Calculated maximum shift of a host atom, outward shift of the neighbours and defect formation energy of point defects in crystals that contain magnesium

We calculated the maximum shift of a host atom, outward shift of the neighbours and defect formation energy of 8 point defects in crystals that contain magnesium with PBE, using SIESTA, and collect the results here.

```
crystal  crystal structure                                                                 defect  max. shift of a host atom (Å)  mean outward shift of neighbours (Å)  defect formation energy (eV)
MgF2              P4_2/mnm  Mg vacancy, +1.5% biaxial strain in the (001) plane, cell of 23 atoms                          0.166                                  0.15                        12.800
Y2MgTe4              P-6m2                                            Y vacancy, cell of 27 atoms                          0.443                                 −0.08                         4.512
MgO               wurtzite                                           Mg vacancy, cell of 35 atoms                          0.329                                  0.23                         8.521
Mg2ZnO3              P-3m1                                    Mg-on-Zn antisite, cell of 24 atoms                          0.022                                 −0.02                        −2.709
MgZnO2                R-3m                                            O vacancy, cell of 27 atoms                          0.185                                 −0.05                         5.259
Mg4InSb               R-3m                                    Mg-on-In antisite, cell of 24 atoms                          0.027                                  0.00                         1.200
Mg3ZnF8               Pmmm                      Zn-on-Mg antisite (site 2 of 3), cell of 36 atoms                          0.034                                  0.03                         3.503
MgGeN2                 R3m                    N vacancy (next to 3 Ge and 1 Mg), cell of 27 atoms                          0.054                                 −0.01                         2.471
```

The maximum shift of a host atom is largest for the Y vacancy in Y2MgTe4, with 0.443 Å, and smallest for the Mg-on-Zn antisite in Mg2ZnO3, with 0.022 Å. There is a tendency for the defect formation energy and the maximum shift of a host atom to rise together, so a higher defect formation energy usually comes with a larger maximum shift of a host atom. Compare the Mg vacancy in MgF2 and the Y vacancy in Y2MgTe4. The defect formation energy is higher for the Mg vacancy in MgF2 (12.800 eV against 4.512 eV), but the maximum shift of a host atom of the Mg vacancy in MgF2 is smaller (0.166 Å against 0.443 Å), contrary to the trend.